# Calculated defect formation energy, outward shift of the neighbours and maximum shift of a host atom of point defects in crystals that contain tungsten

We look at 8 point defects in crystals that contain tungsten. The table gives their defect formation energy, outward shift of the neighbours and maximum shift of a host atom. The values were calculated in SevenNet 0.13.0 with SevenNet-0+D3(BJ).

\begin{tabular}{lrrrrr}
\hline
crystal & crystal structure & defect & defect formation energy (eV) & mean outward shift of neighbours (Å) & max. shift of a host atom (Å) \\
\hline
WMoSeS3 & P3m1 & W-on-Mo antisite, cell of 24 atoms & 0.140 & 0.00 & 0.01 \\
WMoTeSe3 & P3m1 & Se-on-Te antisite, cell of 24 atoms & -0.859 & -0.03 & 0.04 \\
WMoTeS3 & P3m1 & Te-on-S antisite (site 1 of 3), cell of 24 atoms & 1.340 & 0.09 & 0.11 \\
WSe2 & P6\_3/mmc & Se vacancy, cell of 23 atoms & 2.185 & -0.03 & 0.12 \\
WMoSe4 & P-6m2 & Mo vacancy, cell of 23 atoms & 3.703 & -0.12 & 0.12 \\
W3MoSe5S3 & P3m1 & S vacancy (site 2 of 3), cell of 35 atoms & 3.471 & -0.09 & 0.14 \\
WMo2Se3S3 & Cm & Mo vacancy (next to 2 S and 4 Se), cell of 26 atoms & 3.870 & -0.10 & 0.21 \\
W4Te3S5 & Pm & S vacancy (site 1 of 5), cell of 23 atoms & 3.748 & -0.07 & 0.22 \\
\hline
\end{tabular}

As a rule, the outward shift of the neighbours is smaller in the crystals whose defect formation energy is higher. The rule is not strict. Compare the Te-on-S antisite in WMoTeS3 and the Se-on-Te antisite in WMoTeSe3. The defect formation energy is higher for the Te-on-S antisite in WMoTeS3, 1.340 eV against -0.859 eV. Still, the outward shift of the neighbours of the Te-on-S antisite in WMoTeS3 is larger, 0.09 Å against -0.03 Å. The outward shift of the neighbours ranges from -0.12 Å for the Mo vacancy in WMoSe4 to 0.09 Å for the Te-on-S antisite in WMoTeS3. Now group the crystals. Those that contain tellurium number 3. Their outward shift of the neighbours averages 0.00 Å, against -0.07 Å for the others. The defect energies are for neutral defects. Atoms that are added or removed are exchanged with the pure elements.